Worked example: maximum gap near the Fermi level, distance to the site's neighbours and change in volume per atom of point defects in crystals that contain oxygen

In the table that follows, each of 9 point defects in crystals that contain oxygen is listed with its maximum gap near the Fermi level, distance to the site's neighbours and change in volume per atom, as calculated in VASP with PBEsol.

| crystal | crystal structure | defect | max. gap near the Fermi level (eV) | mean distance to neighbours (Å) | change in volume (%) |
|---|---|---|---|---|---|
| Ba2TaGaO6 | Fm-3m | La-doped, cell of 40 atoms | 3.94 | 2.76 | -0.67 |
| HfO2 | P4_2/nmc | 12.5% Si, +3% biaxial strain in the (001) plane | 3.77 | 1.71 | -3.16 |
| NbAsO5 | P4/nmm | Si-doped, cell of 28 atoms | 3.29 | 1.63 | -1.32 |
| Ba2ZrTiO6 | P4mm | Sn-doped, cell of 40 atoms | 2.58 | 2.06 | 0.73 |
| ScGaO3 | R3c | 25% Sn | 2.39 | 2.21 | 2.28 |
| LiTaO3 | R3c | Pb-doped, cell of 40 atoms | 2.38 | 2.51 | 5.85 |
| HfZn2SnO6 | R3 | In-doped, cell of 40 atoms | 2.32 | 2.11 | 2.32 |
| Zr3GeO8 | Cmmm | Cl-doped, cell of 24 atoms | 2.28 | 2.48 | 4.76 |
| TiGe3O8 | C2/m | 16.7% Bi | 0.36 | 2.14 | 6.80 |

The maximum gap near the Fermi level ranges from 0.36 eV for TiGe3O8 with 16.7% Bi up to 3.94 eV for La-doped Ba2TaGaO6. Broadly speaking, the crystals with a larger change in volume per atom are those with a smaller maximum gap near the Fermi level, though the link is a tendency rather than a rule. A case that runs against it is La-doped Ba2TaGaO6, whose change in volume per atom of -0.67 % exceeds the -3.16 % of HfO2 with 12.5% Si, while its maximum gap near the Fermi level of 3.94 eV is larger than the value for HfO2 with 12.5% Si, 3.77 eV.